# The calculated maximum gap near the Fermi level, maximum shift of a host atom and outward shift of the neighbours of a set of oxygen vacancies

The table brings together 9 oxygen vacancies and their maximum gap near the Fermi level, maximum shift of a host atom and outward shift of the neighbours, every figure the result of a calculation with rev-vdW-DF2, run in VASP 6.6.1.

```
crystal,crystal structure,defect,max. gap near the Fermi level (eV),max. shift of a host atom (Å),mean outward shift of neighbours (Å)
CdH2O2,P-3m1,"O vacancy, cell of 29 atoms",2.381,1.18,-1.2
MnH2O2,C2/m,"O vacancy, cell of 29 atoms",1.175,1.09,-1.1
NiH2O2,P-3m1,"O vacancy, cell of 44 atoms",0.493,1.05,-1.1
As3H5O10,P-1,"O vacancy (site 2 of 5), cell of 35 atoms",3.274,0.96,-0.9
BiC2O3,C2/m,"O vacancy (1-fold site), cell of 35 atoms",1.575,0.59,-0.3
MgSnO2,Pm,"O vacancy (site 4 of 6), cell of 23 atoms",0.231,0.31,0.0
MgSn3O4,Pmm2,"O vacancy (next to 2 Mg and 2 Sn), cell of 31 atoms",0.402,0.20,0.1
SnPbO2,P4/nmm,"O vacancy (next to 4 Sn), +1.6% biaxial strain in the (001) plane, cell of 31 atoms",0.563,0.05,0.0
WO2,P6_3/mmc,"O vacancy, cell of 23 atoms",0.481,0.02,0.0
```

No crystal in the table has a maximum gap near the Fermi level above that of the O vacancy in As3H5O10, which comes to 3.274 eV, and none falls below that of the O vacancy in MgSnO2, at 0.231 eV. The outward shift of the neighbours and the maximum gap near the Fermi level pull in opposite directions for most of these crystals, a larger outward shift of the neighbours generally coming with a smaller maximum gap near the Fermi level.

One pair that breaks the pattern is the O vacancy in BiC2O3 and the O vacancy in NiH2O2. Although the O vacancy in BiC2O3 has a larger outward shift of the neighbours (−0.3 Å, compared with −1.1 Å for the O vacancy in NiH2O2), its maximum gap near the Fermi level is larger (1.575 eV, compared with 0.493 eV). Averaged over the 4 crystals that contain hydrogen, the maximum gap near the Fermi level is 1.831 eV. For the others, it is 0.650 eV.